# Computed formation energy and mean nearest-neighbour distance for crystals that contain zirconium

For 11 crystals that contain zirconium, the formation energy and mean nearest-neighbour distance were calculated with LDA using SIESTA 5.4.2 and are given below.

\begin{tabular}{lrrr}
\hline
crystal & structure & formation energy (eV/atom) & mean nearest-neighbour distance (Å) \\
\hline
ZrHfTi2N4 & Pmmm & -2.3524 & 2.172 \\
Zr3O & P6\_322 & -1.6552 & 2.238 \\
ZrHfTiSe6 & R3 & -1.3175 & 2.582 \\
ZrSnS4 & C2/m & -1.1906 & 2.546 \\
ZrTiSi2 & Pmn2\_1 & -0.9394 & 2.510 \\
Zr2Mn3Fe3N2 & P-4m2 & -0.6058 & 2.044 \\
ZrTi2PdSi4 & Pmmm & -0.5658 & 2.600 \\
LiZr4CuSb6 & I-42m & -0.5371 & 2.849 \\
ZrGa2 & Cmcm & -0.5064 & 2.709 \\
ZrAl3 & Cu3Au type & -0.4975 & 2.854 \\
ZrAg & CsCl type & -0.0332 & 2.911 \\
\hline
\end{tabular}

At the extremes of formation energy lie ZrAg, with −0.0332 eV/atom, and ZrHfTi2N4, with −2.3524 eV/atom. Crystals with a higher formation energy tend to have a larger mean nearest-neighbour distance as well. Zr2Mn3Fe3N2 departs from this trend: its formation energy of −0.6058 eV/atom exceeds the −1.3175 eV/atom of ZrHfTiSe6, yet its mean nearest-neighbour distance of 2.044 Å is smaller than the 2.582 Å of ZrHfTiSe6. The 4 crystals that contain titanium have a mean formation energy of −1.2938 eV/atom, the others one of −0.7180 eV/atom.